How films with (11-20) faces that contain nitrogen compare in ionisation energy, electron affinity and minimum direct gap

Here are 8 films with (11-20) faces that contain nitrogen with their ionisation energy, electron affinity and minimum direct gap. Every value comes from an HSE06@PBE calculation run in GPAW. The structures themselves were not relaxed in these calculations. That step had been done earlier with PBEsol.

```
crystal              crystal structure                    film  ionisation energy (eV)  electron affinity (eV)  minimum direct gap (eV)
Ca2IN(11-20)                      R-3m                   3.8 Å                    4.04                     1.8                     2.27
NaSnN(11-20)                    P6_3mc                   6.6 Å                    3.89                     2.5                     1.38
AlB2N3(11-20)                     P3m1                   8.2 Å                    6.22                     2.6                     3.78
Ga5In3Bi2N10(11-20)                  –  8 Å, Bi at the surface                    5.41                     3.0                     2.44
GaAlN2(11-20)                      R3m                   9.4 Å                    6.58                     3.2                     3.47
Ga3AlN4(11-20)                    P3m1                   6.3 Å                    6.75                     3.4                     3.33
Al3InN4(11-20)                    P3m1                   6.4 Å                    6.26                     3.6                     2.62
GaInN2(11-20)                      R3m                  10.1 Å                    6.03                     4.5                     1.55
```

Crystals with a higher ionisation energy tend to have a larger minimum direct gap as well, though not in every case. Ga3AlN4(11-20) and AlB2N3(11-20) go against this trend. Ga3AlN4(11-20) has the higher ionisation energy (6.75 eV against 6.22 eV), yet its minimum direct gap is smaller, at 3.33 eV against 3.78 eV.

Split the table in two. The 4 crystals that contain aluminium average 3.30 eV in minimum direct gap, the others 1.91 eV. With 6.22 eV and 6.26 eV, AlB2N3(11-20) and Al3InN4(11-20) are almost twins in ionisation energy. Their minimum direct gap is another matter: 3.78 eV for AlB2N3(11-20), 2.62 eV for Al3InN4(11-20).